The rows hold 7 crystals of space group I4/mmm that contain aluminium. Their Fermi velocities are calculated values, obtained with PBEsol in Quantum ESPRESSO. The geometries come from an earlier relaxation with PBE. Mean atomic masses follow from the formulas. They are not results of the calculations.

| crystal | mean Fermi velocity (×10⁵ m/s) | mean atomic mass (u) |
|---|---|---|
| TaAl2Pt | 3.44 | 107.5 |
| TaAl2Ni | 2.56 | 73.4 |
| VAl3 | 2.14 | 33.0 |
| Al2Co | 3.19 | 37.6 |
| Al3Ni | 6.89 | 34.9 |
| TiAl2Ni | 2.04 | 40.1 |
| AlGa3 | 14.10 | 59.0 |

Fermi velocity and mean atomic mass show no clear relation in this table. At the top for Fermi velocity stands AlGa3, with 14.10 ×10⁵ m/s. At the bottom stands TiAl2Ni, with 2.04 ×10⁵ m/s.